We consider 11 point defects in crystals that contain sulfur. Their distance to the site's neighbours, maximum gap near the Fermi level, substitution energy and change in volume per atom were calculated at the PBE level with GPAW and are listed in the table.

| crystal | crystal structure | defect | mean distance to neighbours (Å) | max. gap near the Fermi level (eV) | substitution energy (eV) | change in volume (%) |
|---|---|---|---|---|---|---|
| GaInCu2S4 | I-4 | Pb-doped, cell of 32 atoms | 2.79 | 0.26 | 1.786 | 5.602 |
| AlInCu2S4 | I-4 | Pb-doped, cell of 32 atoms | 2.79 | 0.62 | 1.878 | 5.474 |
| GaInS3 | Cm | Sn-doped, cell of 30 atoms | 2.42 | 0.62 | 1.075 | 3.431 |
| Li2S | Immm | Bi-doped, +3.6% biaxial strain in the (110) plane, cell of 24 atoms | 2.73 | 1.22 | 4.309 | 3.015 |
| LiGaS2 | I-42d | As-doped, cell of 32 atoms | 2.55 | 1.67 | 2.387 | 1.350 |
| NaS2 | I-42d | Se-doped, cell of 24 atoms | 2.28 | 1.90 | 0.095 | 1.231 |
| WSBr | F-43m | Nb-doped, cell of 24 atoms | 2.40 | 0.41 | -1.241 | 1.189 |
| ZnCdSeS | P3m1 | In-doped, cell of 32 atoms | 2.62 | 0.74 | 0.829 | 1.041 |
| LaYS3 | P3m1 | Ca-doped, cell of 30 atoms | 2.78 | 2.22 | 1.991 | 0.789 |
| ZnS | P6_3mc | Se-doped, cell of 48 atoms | 2.45 | 1.95 | 0.292 | 0.651 |
| NaYS2 | R-3m | Cd-doped, cell of 28 atoms | 2.89 | 2.09 | 2.661 | -0.349 |

The substitution energy and the distance to the site's neighbours broadly rise together: a higher substitution energy usually goes with a larger distance to the site's neighbours. As-doped LiGaS2 runs against this trend. Its substitution energy is higher than that of Pb-doped GaInCu2S4 (2.387 eV against 1.786 eV), yet its distance to the site's neighbours is smaller (2.55 Å against 2.79 Å). Among these crystals, Bi-doped Li2S has the highest substitution energy, 4.309 eV, and Nb-doped WSBr the lowest, -1.241 eV.

The defects are neutral, and their energies are given for atoms exchanged with the pure elements.